Each row gives one of 11 point defects in crystals that contain carbon. The columns hold the gap between filled and empty levels and maximum atomic spin moment, as calculated with LAK in VASP 6.6.1. The crystal structures had been relaxed with r2SCAN before these calculations.

| crystal | crystal structure | defect | gap between filled and empty levels (eV) | max. spin moment of an atom (μB) |
|---|---|---|---|---|
| TiSiC2 | P3m1 | Sb-doped, cell of 32 atoms | 0.00 | 0.1 |
| Hf2CN4 | P-3m1 | Bi-doped, cell of 28 atoms | 0.17 | 0.1 |
| HfSiC2 | P3m1 | As-doped, cell of 32 atoms | 0.27 | 0.2 |
| MgCO3 | R-3c | Mg vacancy, cell of 39 atoms | 0.00 | 0.2 |
| CN | Pnnm | As-doped, cell of 32 atoms | 1.30 | 0.2 |
| CaCN2 | R-3m | Ga-doped, cell of 32 atoms | 0.00 | 0.2 |
| CO2 | P4_12_12 | 25% Sb | 0.75 | 0.2 |
| K2CO3 | C2/c | 25% B | 0.22 | 0.3 |
| Hf2Si3C5 | R3m | V-doped, cell of 30 atoms | 0.00 | 0.6 |
| SiC | zinc blende | 12.5% V | 0.00 | 1.0 |
| NiCO3 | R-3c | O interstitial, cell of 41 atoms | 2.34 | 1.7 |

In this set, the gap between filled and empty levels does not follow the maximum atomic spin moment in any clear way.